## Calculated Debye temperature and elastic constant C11 of crystals that contain tantalum

The table below gives the Debye temperature and elastic constant C11 of 11 crystals that contain tantalum, all calculated with MACE-MPA-0 in MACE 0.3.16.

```
crystal	structure	elastic Debye temperature (K)	C11 (GPa)
LuTaPb2O6	R3	264.7	186.6
Li16Ta2As8O	R-3	315.4	70.0
TiTaPb2O6	Fm-3m	372.1	241.9
TaO2	Pa-3	377.9	411.2
NaTa2BiO6	Fm-3m	406.0	358.9
TaAlCoRu	P4mm	410.6	348.1
TaNb2P3	P-3m1	418.9	255.2
TaNbAsP	P3m1	434.7	269.6
Ta2Co9W	R3m	440.3	414.8
TiTaNbCo9	P4mm	469.0	307.9
TiTaNbC3	I4mm	712.9	591.6
```

The Debye temperature ranges from 264.7 K for LuTaPb2O6 up to 712.9 K for TiTaNbC3. If you compare two crystals, the one with the higher elastic constant C11 usually has the higher Debye temperature as well. TaO2 has a higher elastic constant C11 than TaNbAsP (411.2 GPa against 269.6 GPa), but its Debye temperature, 377.9 K, is lower than that of TaNbAsP, 434.7 K. The 4 crystals that contain niobium have a mean Debye temperature of 508.9 K, compared with 369.6 K for the rest.